**Crystals that contain molybdenum: mean nearest-neighbour distance and formation energy**

Calculations with HSE06 in the unnamed plane-wave code gave the mean nearest-neighbour distance and formation energy of 8 crystals that contain molybdenum. The table shows the results. The mean atomic mass comes from the chemical formula, not from the calculations.

<table>
<tr><th>crystal</th><th>mean nearest-neighbour distance (Å)</th><th>mean atomic mass (u)</th><th>formation energy (eV/atom)</th></tr>
<tr><td>AlMo3 (Pm-3n)</td><td>2.532</td><td>78.71</td><td>-0.25</td></tr>
<tr><td>Ti3Mo2 (R-3m)</td><td>2.629</td><td>67.10</td><td>-0.09</td></tr>
<tr><td>Nb2Cr3Mo (R-3m)</td><td>2.606</td><td>72.96</td><td>0.57</td></tr>
<tr><td>VMoGe4 (Cmme)</td><td>2.639</td><td>72.90</td><td>-0.15</td></tr>
<tr><td>WMo3O12 (P4)</td><td>1.783</td><td>41.48</td><td>-1.91</td></tr>
<tr><td>RhMo3 (Pm-3n)</td><td>2.536</td><td>97.69</td><td>0.05</td></tr>
<tr><td>TiMo7 (P4/mmm)</td><td>2.710</td><td>89.94</td><td>-0.08</td></tr>
<tr><td>Nb2MoCN2 (I4/mmm)</td><td>2.121</td><td>53.63</td><td>-0.64</td></tr>
</table>

The formation energy is highest for Nb2Cr3Mo, at 0.57 eV/atom. It is lowest for WMo3O12, at -1.91 eV/atom. The mean atomic mass and the formation energy tend to rise together. A higher mean atomic mass usually goes with a higher formation energy. An exception is AlMo3. Its mean atomic mass of 78.71 u is higher than the 67.10 u of Ti3Mo2. Its formation energy of -0.25 eV/atom is lower than the -0.09 eV/atom of Ti3Mo2. TiMo7 and Nb2Cr3Mo also break the trend. TiMo7 has the higher mean atomic mass, 89.94 u compared with 72.96 u. But its formation energy, -0.08 eV/atom, is lower than the 0.57 eV/atom of Nb2Cr3Mo.